The estimated Vickers hardness, mean nearest-neighbour distance and bulk modulus of crystals of two elements

The following values of the estimated Vickers hardness, mean nearest-neighbour distance and bulk modulus refer to 9 crystals of two elements and were obtained from PET-OMAD-S calculations performed with UPET. A note on the mass column. No calculation is needed for it. It comes from the chemical formula alone.

| crystal | estimated Vickers hardness (GPa) | mean nearest-neighbour distance (Å) | mean atomic mass (u) | bulk modulus (GPa) |
|---|---|---|---|---|
| SiC (wurtzite) | 28.11 | 1.884 | 20.05 | 212.62 |
| Si5C (I-4m2) | 9.44 | 2.159 | 25.41 | 112.63 |
| Si9Ge (I-4) | 7.49 | 2.356 | 32.54 | 85.54 |
| Si7Ge (Pm) | 7.25 | 2.352 | 33.65 | 83.32 |
| Si7Ge5 (P3m1) | 6.94 | 2.383 | 46.65 | 78.12 |
| AlAs (Pa-3) | 5.78 | 2.423 | 50.95 | 66.75 |
| SiGe2 (I4_1/amd) | 6.50 | 2.401 | 57.78 | 71.50 |
| Ge11C3 (Cm) | 8.66 | 2.129 | 59.64 | 95.16 |
| GeSn (P2_1) | 3.67 | 2.588 | 95.67 | 44.22 |

In this set, SiC has the highest bulk modulus: 212.62 GPa. GeSn lies at the other end, with 44.22 GPa. Try ranking the rows. By estimated Vickers hardness or by bulk modulus, the sequence is identical. Not one crystal changes place. The mean bulk modulus is 140.14 GPa for the 3 crystals that contain carbon. It is 71.58 GPa for the others in the table.